Table of band gaps for crystals that contain germanium

We calculated the band gaps of 8 crystals that contain germanium with PBE+D3(BJ) in GPAW. The table collects the results. Before the calculations, each structure was relaxed with LDA. The mean atomic mass follows from the formula and is not a calculated result.

| crystal | structure | band gap (eV) | mean atomic mass (u) |
|---|---|---|---|
| GeSn | I-4m2 | 0.00 | 96 |
| GeSn | zinc blende | 0.00 | 96 |
| GeSn | NiAs type | 0.00 | 96 |
| GeSn | wurtzite | 0.00 | 96 |
| SiGeSn2N4 | Pmc2_1 | 0.55 | 49 |
| GeO2 | rutile | 1.81 | 35 |
| Zn2SiGeN4 | P2_1 | 2.88 | 36 |
| Mg2SiGeN4 | P2_1 | 3.69 | 26 |

The mean band gap is 0.11 eV for the 5 crystals that contain tin and 2.79 eV for the others. As a tendency, a lower mean atomic mass is found together with a larger band gap. Against this tendency, Zn2SiGeN4 has a larger band gap than GeO2 (2.88 eV and 1.81 eV) and still a higher mean atomic mass (36 u and 35 u).

As is usual for PBE+D3(BJ), the calculated band gaps are expected to be smaller than measured ones.